Table of crystals that contain gallium with computed band gap, effective electron mass and effective hole mass

We computed band gap, effective electron mass and effective hole mass with PBEsol in VASP for 13 crystals that contain gallium, and the table gives the results. Before these calculations, the crystal structures were relaxed with a different method, PBE.

```
crystal         structure  band gap (eV)  electron mass (mₑ)  hole mass (mₑ)
Ga7Sb3AsP3             R3          0.368               0.026             0.1
AlGa4As5            I-4m2          0.391               0.026             0.1
AlGa2As2P            P3m1          0.717               0.065             0.1
Zn2GaIn3O8             Cm          0.708               0.144             0.8
GaN              wurtzite          1.673               0.153             0.4
Al2GaInN4              Pm          1.544               0.204             0.5
GaAl3N4                Cm          3.285               0.263             0.6
Sr2GaAgO4          P4/mmm          1.399               0.270             1.3
Sc3Zn2GaO8           R-3m          2.756               0.313             1.4
Y2GaN3              P-3m1          0.902               0.333             0.5
Lu3ScAl2Ga2O12         R3          4.103               0.408             2.9
Al3GaB2N6              Cm          3.897               0.417             0.8
GaInTeSe               C2          0.363               0.533             0.4
```

On the whole, the effective hole mass follows the band gap: a crystal with a larger band gap usually has a larger effective hole mass. The tendency does not hold for GaN compared with Zn2GaIn3O8. Although the band gap of GaN is larger, at 1.673 eV against 0.708 eV, its effective hole mass of 0.4 mₑ is smaller than the 0.8 mₑ of Zn2GaIn3O8. Sr2GaAgO4 and GaAl3N4 form one more exception. Although GaAl3N4 has the larger band gap (3.285 eV, compared with 1.399 eV for Sr2GaAgO4), the effective hole mass of GaAl3N4 is smaller, at 0.6 mₑ against 1.3 mₑ. Among the crystals that contain arsenic, 3 in number, the mean band gap is 0.492 eV. For the other crystals it is 2.063 eV.